Films with (111) faces compared by work function, maximum atomic spin moment and mean nearest-neighbour distance

Take 7 films with (111) faces. Their work function, maximum atomic spin moment and mean nearest-neighbour distance were worked out with PBE in GPAW, and that is what the table shows.

```
crystal,crystal structure,film,work function (eV),max. spin moment of an atom (μB),mean nearest-neighbour distance (Å)
CeB6(111),Pm-3m,11.9 Å,4.01,0.6,1.82
MnBe3B2(111),–,"11 Å, Mn at the surface",3.83,2.9,1.99
TiBe3B2(111),–,"11 Å, Ti at the surface",3.83,0.4,2.01
Fe(111),bcc,4.1 Å,3.88,2.8,2.33
Co(111),fcc,14.2 Å,5.01,1.8,2.46
Ni(111),–,"10 Å, Ni at the surface",5.06,0.7,2.47
Ag2Ru(111),antifluorite,10.8 Å,4.79,1.8,2.67
```

The mean work function is 3.89 eV for the 3 crystals that contain boron and 4.68 eV for all the rest. The work function and the mean nearest-neighbour distance go the same way on the whole, in that the larger the one, the larger the other, as a rule rather than without fail. The tendency does not hold for every pair. CeB6(111) has the larger work function (4.01 eV against 3.83 eV for TiBe3B2(111)), yet its mean nearest-neighbour distance of 1.82 Å is smaller than that of TiBe3B2(111), at 2.01 Å.